I ran PBEsol calculations in Quantum ESPRESSO 7.5 for 9 crystals of the NiAs type, and the table gives the resulting maximum zone-centre phonon frequency without LO shift, lattice parameter c, c-axis Drude plasma energy and c-axis product of resistivity and mean free path.

```
crystal  max. phonon at Γ, no LO shift (cm⁻¹)  c (Å)  c-axis Drude plasma energy (eV)  c-axis product of resistivity and mean free path (×10⁻¹⁶ Ω m²)
ScTe                                    231.0   6.95                            3.803                                                            12.3
CoTe                                    240.9   5.21                            4.884                                                             9.6
NiS                                     292.4   5.08                            5.721                                                             6.9
NiSb                                    266.7   5.07                            5.986                                                            10.3
RhTe                                    206.7   5.61                            6.509                                                             8.1
PdSb                                    206.1   5.59                            6.632                                                            10.3
NiTe                                    214.9   5.18                            6.645                                                             6.3
PdTe                                    186.3   5.62                            6.937                                                             6.8
AlRu                                    369.8   7.78                           10.371                                                             4.5
```

The lowest maximum zone-centre phonon frequency without LO shift belonged to PdTe (186.3 cm⁻¹) and the highest maximum zone-centre phonon frequency without LO shift to AlRu (369.8 cm⁻¹). Plotting the c-axis Drude plasma energy against the maximum zone-centre phonon frequency without LO shift for these crystals gave no clear pattern.